This memo covers 15 chlorine-doped crystals. For each one the table gives substitution energy and distance to the site's neighbours, as calculated with r2SCAN+D3(BJ) in the unnamed plane-wave code.

```
crystal,crystal structure,defect,substitution energy (eV),mean distance to neighbours (Å)
Bi2Se3,R-3m,"Cl-doped, cell of 35 atoms",-0.22,3.1584
Bi4Se3,R-3m,"Cl-doped, cell of 28 atoms",-0.09,2.9396
SnS2,CdI2 type,"Cl-doped, +1.6% biaxial strain in the (0001) plane, cell of 27 atoms",-0.17,2.7751
ZrTe2,CdI2 type,"Cl-doped, cell of 27 atoms",-1.21,2.7311
Hf2SeS3,P3m1,"Cl-doped, cell of 24 atoms",0.12,2.6565
TaSe2,P6_3/mmc,"Cl-doped, cell of 36 atoms",-0.67,2.6461
NbS2,P6_3/mmc,"Cl-doped, cell of 24 atoms",-0.90,2.5843
TiPt3Se7S,Pm,"Cl-doped, cell of 24 atoms",0.54,2.5442
W2Se3S,P3m1,"Cl-doped, cell of 24 atoms",1.12,2.5347
W3MoS8,P-6m2,"Cl-doped, cell of 36 atoms",1.60,2.5142
TaMo3Se2S6,Pm,"Cl-doped, cell of 24 atoms",-0.54,2.4967
K3Ta2NbO9,P4/mmm,"Cl-doped, cell of 60 atoms",3.26,2.4042
BaSrTa2O6,P4/mmm,"Cl-doped, cell of 40 atoms",5.24,2.3270
Al2O3,R-3c,"Cl-doped, cell of 40 atoms",10.43,2.2167
CaCu2O3,Pmmn,"Cl-doped, cell of 48 atoms",2.02,2.1266
```

The substitution energy is highest for Cl-doped Al2O3, at 10.43 eV, and lowest for Cl-doped ZrTe2, at -1.21 eV. Sorting by distance to the site's neighbours mostly sorts by substitution energy in reverse: crystals with a larger distance to the site's neighbours generally show a lower substitution energy. Compare Cl-doped Bi4Se3 with Cl-doped NbS2: Cl-doped Bi4Se3 has the larger distance to the site's neighbours, 2.9396 Å against 2.5843 Å, and still its substitution energy is higher, -0.09 eV against -0.90 eV. Averaged over the 4 crystals that contain oxygen, the substitution energy is 5.24 eV. The others average -0.04 eV.

The defects are neutral, and their energies are for atoms exchanged with the pure elements.